Calculated band gap, formation energy, density and mean nearest-neighbour distance of crystals that contain zinc

For 12 crystals that contain zinc, the table gives band gap, formation energy, density and mean nearest-neighbour distance. The values come from PBE calculations run in VASP.

| crystal | structure | band gap (eV) | formation energy (eV/atom) | density (g/cm³) | mean nearest-neighbour distance (Å) |
|---|---|---|---|---|---|
| ZnBe2CdTeSe3 | Pmm2 | 1.0 | −0.5732 | 5.06 | 2.386 |
| ZnGaNi2 | Pmm2 | 0.0 | −0.3179 | 8.54 | 2.498 |
| Mg3Zn3N4 | P2/m | 0.9 | −0.3048 | 4.35 | 1.983 |
| MgZnSn2O4 | Pmmm | 0.0 | −1.2184 | 5.82 | 2.175 |
| YZnAsO | P4/nmm | 1.2 | −1.8300 | 5.79 | 2.415 |
| Hf3Zn4W3 | Amm2 | 0.0 | 0.1501 | 13.30 | 2.532 |
| Mg2ZnSiO5 | Cmme | 2.4 | −2.4410 | 3.79 | 1.817 |
| Mg3ZnHg2Se6 | P3m1 | 0.4 | −0.7911 | 5.08 | 2.593 |
| ZnCd4O5 | I4/m | 0.0 | −1.0458 | 7.59 | 2.256 |
| TaZn2Ru | Heusler | 0.0 | 0.0956 | 11.67 | 2.672 |
| LiCe2ZnIn2 | P-6m2 | 0.0 | −0.2964 | 6.79 | 2.886 |
| La2ZnHg | Heusler | 0.0 | −0.3983 | 7.91 | 3.334 |

The density is highest for Hf3Zn4W3 and lowest for Mg2ZnSiO5, at 13.30 g/cm³ and 3.79 g/cm³ respectively. Crystals with a higher density mostly have a smaller band gap. Compare YZnAsO with Mg3Zn3N4. YZnAsO has the higher density, 5.79 g/cm³ against 4.35 g/cm³, and still its band gap of 1.2 eV is larger than the 0.9 eV of Mg3Zn3N4. MgZnSn2O4 and YZnAsO have nearly the same density, 5.82 g/cm³ and 5.79 g/cm³, but clearly different band gaps, 0.0 eV and 1.2 eV. PBE tends to overestimate volumes slightly, and the densities it gives are therefore slightly too low.